# Crystals that contain gallium: volume per atom, minimum direct gap, effective electron mass and density

The table lists the volume per atom, minimum direct gap, effective electron mass and density of 10 crystals that contain gallium. We calculate all values with rVV10 in the unnamed plane-wave code.

```
crystal     structure  volume per atom (Å³)  minimum direct gap (eV)  electron mass (mₑ)  density (g/cm³)
GaAsP2S6           R3                 23.24                     1.26                 1.3            2.850
GaB2N3           Fmm2                 10.70                     3.55                 0.6            3.450
GaB3P2N2         Pmm2                 14.05                     1.44                 0.5            2.838
AlGaB2N4         Pmm2                 11.26                     2.39                 0.5            3.213
ScGaBN3          Amm2                 11.69                     1.33                 0.4            3.965
GaB2PN2          Amm2                 13.54                     1.13                 0.4            3.073
Ga2GeSb2S7       P3m1                 22.07                     0.62                 0.4            4.265
AlGaBN3          Amm2                 12.32                     2.03                 0.3            3.358
GaInBN3          Amm2                 13.12                     0.39                 0.2            5.006
Ga3InS4          P3m1                 23.49                     0.79                 0.1            3.997
```

Crystals with a larger minimum direct gap tend to have a smaller volume per atom. The trend breaks for GaAsP2S6 and GaInBN3. Although the minimum direct gap of GaAsP2S6 is larger (1.26 eV, compared with 0.39 eV for GaInBN3), the volume per atom of GaAsP2S6 is larger (23.24 Å³, compared with 13.12 Å³).